For 14 crystals that contain arsenic, the density of states near the Fermi level and maximum atomic spin moment were calculated with LDA in VASP, and the results are collected in the following table. Prior to these calculations, the structures had been relaxed with PBEsol.

```
crystal      structure  DOS within 0.2 eV of the Fermi level (states/eV per atom)  max. spin moment of an atom (μB)
Co2As           P4/nmm                                                       1.36                             0.438
CaCo2As2        I4/mmm                                                       0.66                             0.571
ThCo2As2        P4/nmm                                                       0.47                             0.664
Cr3Si4As2         C222                                                       0.73                             0.728
LaMnAs          P4/nmm                                                       0.83                             1.131
MnAs              Pnma                                                       0.57                             1.591
Mn3WAs2P2           Pm                                                       0.70                             1.755
MnAlFeAs          P2_1                                                       0.83                             1.821
KMnCoAs2         I-4m2                                                       0.54                             1.849
Fe2As           P4/nmm                                                       1.11                             2.052
SrMn2As2         P-3m1                                                       0.78                             2.127
MnCrAs2           Pnnm                                                       0.74                             2.245
Mn2As           P4/nmm                                                       0.90                             2.725
Zn3CrAs2Cl2       Cmm2                                                       0.25                             3.538
```

The largest maximum atomic spin moment in the table is found for Zn3CrAs2Cl2 (3.538 μB), and the smallest maximum atomic spin moment for Co2As (0.438 μB). No clear relation between the density of states near the Fermi level and the maximum atomic spin moment can be discerned in this table. The comparison of Cr3Si4As2 with MnCrAs2 is instructive. With a density of states near the Fermi level of 0.73 states/eV per atom and 0.74 states/eV per atom, respectively, the two are almost alike in this respect, but their maximum atomic spin moments of 0.728 μB and 2.245 μB are clearly distinct. When the 4 crystals that contain cobalt are taken separately, their maximum atomic spin moments average 0.880 μB. The other crystals average 1.971 μB.